# Ionisation energy, electron affinity and band gap for a set of films that contain aluminium

For 6 films that contain aluminium, the ionisation energy, electron affinity and band gap were computed with PBEsol, using CP2K. The results are given in the table. We took the structures as relaxed with LDA and did not relax them again.

| crystal | crystal structure | film | ionisation energy (eV) | electron affinity (eV) | band gap (eV) |
|---|---|---|---|---|---|
| Al3As2P(100) | I-4m2 | 5.9 Å | 5.533 | 5.31 | 0.22 |
| Al3GaAsP3(11-20) | R3m | 5.8 Å | 5.457 | 5.18 | 0.27 |
| Al2Ga2As3P(11-20) | R3m | 9.8 Å | 5.088 | 4.42 | 0.67 |
| AlGa4P5(11-20) | R3m | 7.6 Å | 5.494 | 4.39 | 1.11 |
| Al3Sb2As(010) | Imm2 | 19.0 Å | 4.825 | 4.35 | 0.48 |
| YScAlN3(11-20) | P3m1 | 6.3 Å | 3.367 | 2.06 | 1.30 |

Crystals with a higher ionisation energy mostly have a larger electron affinity as well, though this is a tendency and not a strict rule. Compare AlGa4P5(11-20) with Al3GaAsP3(11-20). Although AlGa4P5(11-20) has the higher ionisation energy (5.494 eV versus 5.457 eV), its electron affinity of 4.39 eV is smaller than the 5.18 eV of Al3GaAsP3(11-20). Looking at the ionisation energy column, the largest value is 5.533 eV for Al3As2P(100) and the smallest is 3.367 eV for YScAlN3(11-20). If we separate out the 3 crystals that contain gallium, their mean ionisation energy comes to 5.346 eV, against 4.575 eV for the rest.